# Survey of formation energy, maximum zone-centre phonon frequency without LO shift, density and mean nearest-neighbour distance across crystals that contain nickel

The table below lists the formation energy, maximum zone-centre phonon frequency without LO shift, density and mean nearest-neighbour distance of 18 crystals that contain nickel, calculated with PET-OMat-S in UPET.

```
crystal,structure,formation energy (eV/atom),"max. phonon at Γ, no LO shift (cm⁻¹)",density (g/cm³),mean nearest-neighbour distance (Å)
ZnNiAuPt,F-43m,-0.19,178.80,14.83,2.66
InNi2Bi,Pmn2_1,0.00,208.16,10.32,2.63
Ni2PdPt,R-3m,0.00,249.67,13.01,2.63
Nb8GaNi2Si,P422,-0.27,381.28,8.07,2.59
InCoNi,P3m1,0.12,235.62,9.27,2.57
LaNi2Ge2,I4/mmm,-0.69,233.16,7.61,2.56
NbGaNi2,P4/mmm,-0.30,235.21,8.74,2.56
ZrMnNi2,Amm2,-0.19,254.57,7.45,2.50
MnNi2Ge,Heusler,-0.24,240.60,8.41,2.50
Co3Ni2Ir,P-3m1,0.07,261.83,11.46,2.50
MnFe2Ni9,P4/mmm,-0.10,283.36,8.66,2.49
FeNi5,P-3m1,-0.01,300.46,8.86,2.48
FeCoNi,C2/m,-0.01,286.35,8.65,2.48
CoNi2Cu,P4mm,0.05,283.09,9.03,2.47
Fe5Co4Ni,Cmmm,-0.03,285.23,8.30,2.46
NiPtRu2Si4,Pm,-0.60,445.55,8.62,2.39
NiPd2RuSi4,Pm,-0.54,426.85,7.23,2.39
Mg2FeNi4RhC2,I4/mmm,-0.17,779.15,6.79,2.07
```

With a maximum zone-centre phonon frequency without LO shift of 779.15 cm⁻¹, Mg2FeNi4RhC2 stands at the top of the set. ZnNiAuPt stands at the bottom, with 178.80 cm⁻¹. Crystals with a higher maximum zone-centre phonon frequency without LO shift tend to have a smaller mean nearest-neighbour distance, although the trend is not without exceptions. Nb8GaNi2Si and ZrMnNi2 go against this tendency. Nb8GaNi2Si has the higher maximum zone-centre phonon frequency without LO shift of the two (381.28 cm⁻¹ against 254.57 cm⁻¹). Yet its mean nearest-neighbour distance is larger: 2.59 Å against 2.50 Å. The mean maximum zone-centre phonon frequency without LO shift is 417.89 cm⁻¹ for the 3 entries that contain silicon and 287.68 cm⁻¹ for all other entries.